Calculated volume per atom and band gap of crystals of space group P1

The table lists the volume per atom and band gap of 10 crystals of space group P1, calculated with r2SCAN in VASP 6.6.1. Mean atomic masses are taken from the formulas, not from the calculations.

| crystal | mean atomic mass (u) | volume per atom (Å³) | band gap (eV) |
|---|---|---|---|
| MgZn3Si2Ge2O12 | 30.7 | 11.21 | 3.5 |
| Zr2HfTiO8 | 44.7 | 11.36 | 3.6 |
| Ta2NbW3C5 | 96.9 | 11.60 | 0.0 |
| AlIn3P2O10 | 37.1 | 12.39 | 3.0 |
| PtSi3P2 | 56.9 | 17.12 | 0.7 |
| Na3AgGe2S6 | 42.9 | 24.19 | 1.9 |
| Al2In4SbAs3P2 | 76.8 | 26.48 | 0.8 |
| Zn2Pb2SbAsP2 | 100.5 | 26.63 | 0.0 |
| Cd2GeSnAs4 | 89.5 | 27.15 | 0.0 |
| CdPb3Te2SeS | 137.5 | 29.66 | 0.8 |

CdPb3Te2SeS has the largest volume per atom, 29.66 Å³, and MgZn3Si2Ge2O12 the smallest, 11.21 Å³. As a rule, where the mean atomic mass is higher, the volume per atom is larger too.

Compare Ta2NbW3C5 with Na3AgGe2S6: mean atomic mass 96.9 u against 42.9 u, volume per atom 11.60 Å³ against 24.19 Å³. The mean atomic mass of Ta2NbW3C5 is higher, and still its volume per atom is smaller. Zr2HfTiO8 is a further exception: its mean atomic mass is higher than that of AlIn3P2O10 (44.7 u against 37.1 u), yet its volume per atom is smaller (11.36 Å³ against 12.39 Å³). Averaged over the 3 crystals that contain oxygen, the volume per atom is 11.65 Å³, against 23.26 Å³ for the others.